### Comparison of band gap and volume per atom across crystals that contain iron

For 7 crystals that contain iron, the band gap and volume per atom were calculated with PBEsol+U, using VASP 6.6.1, and the results are collected in the following table. No calculation is needed for the mean atomic mass, which is determined by the formula of each crystal.

| crystal | mean atomic mass (u) | band gap (eV) | volume per atom (Å³) |
|---|---|---|---|
| FeSbI (Pmn2_1) | 101.50 | 0.27 | 21.52 |
| FeAsI (Pmn2_1) | 85.89 | 0.62 | 18.98 |
| FePI (Pmn2_1) | 71.24 | 0.69 | 17.49 |
| NbFeSb (half-Heusler) | 90.17 | 0.53 | 16.84 |
| Ba2FePbO6 (Fm-3m) | 63.37 | 0.00 | 13.80 |
| BiFeO3 (R3c) | 62.56 | 2.21 | 12.13 |
| FeO (R-3m) | 35.92 | 0.00 | 9.46 |

A tendency can be seen in the table: where the mean atomic mass is higher, the volume per atom is usually larger too. The trend does not hold for NbFeSb and FeAsI: although NbFeSb has the higher mean atomic mass of the two (90.17 u against 85.89 u), its volume per atom of 16.84 Å³ is smaller than the 18.98 Å³ of FeAsI. The table may be divided into the 3 crystals that contain oxygen and the others. The mean volume per atom is 11.80 Å³ in the first group and 18.71 Å³ in the second.